# Work function, density of states near the Fermi level and surface energy of films that contain phosphorus

For 7 films that contain phosphorus, work function, density of states near the Fermi level and surface energy were calculated with r2SCAN using VASP and are tabulated below.

\begin{tabular}{lrrrrr}
\hline
crystal & crystal structure & film & work function (eV) & DOS within 0.2 eV of the Fermi level (states/eV per atom) & surface energy (J/m²) \\
\hline
SrPdP(11-20) & P6\_3/mmc & 10.2 Å & 3.6 & 0.68 & 1.1 \\
NbP(11-20) & WC type & 6.6 Å & 4.0 & 0.59 & 2.4 \\
LuCoCuP2(100) & I-4m2 & 5.6 Å & 4.3 & 0.60 & 1.6 \\
HfP(11-20) & P6\_3/mmc & 3.6 Å & 4.6 & 0.40 & 1.4 \\
WP2(110) & C2/m & 8.7 Å & 5.0 & 0.45 & 1.4 \\
CuPSe(001) & Pnma & 8.0 Å & 5.2 & 0.56 & 1.1 \\
CoP(100) & Pnma & 5.0 Å & 5.3 & 0.77 & 2.3 \\
\hline
\end{tabular}

Density of states near the Fermi level and work function show no clear relation in this table.